### Notes on density and effective electron mass of crystals of three elements

For 6 crystals of three elements I calculated the density and effective electron mass with vdW-DF-C09, using SIESTA. The results are in the table.

| crystal | structure | density (g/cm³) | electron mass (mₑ) |
|---|---|---|---|
| Mg2SeS | P3m1 | 2.66 | 0.22 |
| Mg2SiO4 | spinel | 3.50 | 0.37 |
| Si4SnC5 | I-4m2 | 4.17 | 0.29 |
| Ga2TeSe | P6_3mc | 5.19 | 0.08 |
| GeSnN2 | Ima2 | 6.41 | 0.25 |
| HfPbO3 | cubic perovskite | 10.25 | 0.27 |

The density ranges from 2.66 g/cm³ for Mg2SeS to 10.25 g/cm³ for HfPbO3. I see no clear relation between density and effective electron mass in this table.